Bulk modulus and mean nearest-neighbour distance across crystals of space group P4/mmm

For 11 crystals of space group P4/mmm, LDA calculations in the unnamed code yield the bulk modulus and mean nearest-neighbour distance shown in the table.

| crystal | bulk modulus (GPa) | mean nearest-neighbour distance (Å) |
|---|---|---|
| TiMoN2 | 352 | 2.109 |
| ScTiN2 | 271 | 2.143 |
| FeNiPt2 | 264 | 2.607 |
| LuAl2BiO6 | 225 | 1.975 |
| LaScAl2O6 | 225 | 1.962 |
| Sr2TiNbO6 | 201 | 2.116 |
| Sr2TiBiO6 | 161 | 2.140 |
| Sc2CoSn | 99 | 2.747 |
| Mg2AgAu | 93 | 2.793 |
| Sc2CoPb | 87 | 2.761 |
| CsPbBrCl2 | 28 | 3.018 |

The mean nearest-neighbour distance ranges from 1.962 Å for LaScAl2O6 up to 3.018 Å for CsPbBrCl2. The mean nearest-neighbour distance and the bulk modulus mostly move in opposite directions across the table.

One exception is FeNiPt2 compared with Sr2TiNbO6. Its mean nearest-neighbour distance is larger (2.607 Å against 2.116 Å), while its bulk modulus is higher (264 GPa against 201 GPa). LuAl2BiO6 and ScTiN2 form another counterexample. ScTiN2 carries the larger mean nearest-neighbour distance of the two, 2.143 Å to 1.975 Å, yet ScTiN2 ends up with a higher bulk modulus, 271 GPa versus 225 GPa.